Results for hydrogen interstitials in crystals that contain tin: defect formation energy and maximum shift of a host atom

Calculations with r2SCAN in the unnamed code have given us the defect formation energy and maximum shift of a host atom of 10 hydrogen interstitials in crystals that contain tin, which are set out in the table below.

| crystal | crystal structure | defect | defect formation energy (eV) | max. shift of a host atom (Å) |
|---|---|---|---|---|
| TiSnS4 | Imma | H interstitial, cell of 37 atoms | 2.2 | 0.01 |
| Si11Sn | R3 | H interstitial, cell of 25 atoms | 1.7 | 0.38 |
| SiGe3Sn2N8 | R3m | H interstitial, cell of 29 atoms | 1.7 | 0.37 |
| Si4SnC5 | P3m1 | H interstitial, cell of 41 atoms | 2.2 | 0.26 |
| Si5Ge7Sn2 | Imm2 | H interstitial, cell of 29 atoms | 1.4 | 0.56 |
| Ge4Sn | C2/m | H interstitial, cell of 31 atoms | 1.5 | 0.54 |
| Si7Ge8Sn | F-43m | H interstitial, cell of 33 atoms | 1.6 | 0.50 |
| SiGe5Sn6 | Cm | H interstitial, cell of 25 atoms | 1.3 | 0.56 |
| Ge3Sn | P3m1 | H interstitial, cell of 37 atoms | 1.2 | 0.45 |
| Si2GeSnO8 | Imm2 | H interstitial, cell of 37 atoms | 2.6 | 0.29 |

There is a general tendency for the defect formation energy to be lower where the maximum shift of a host atom is larger, even if not every crystal follows it. Against this trend, the H interstitial in Si5Ge7Sn2 combines a larger maximum shift of a host atom than the H interstitial in Ge3Sn (0.56 Å versus 0.45 Å) with a defect formation energy that is higher (1.4 eV versus 1.2 eV). The mean maximum shift of a host atom of the 7 crystals that contain germanium is 0.47 Å. The crystals that remain have a mean maximum shift of a host atom of 0.22 Å. The defects are taken to be neutral, and the energies quoted assume that atoms are exchanged with the pure elements.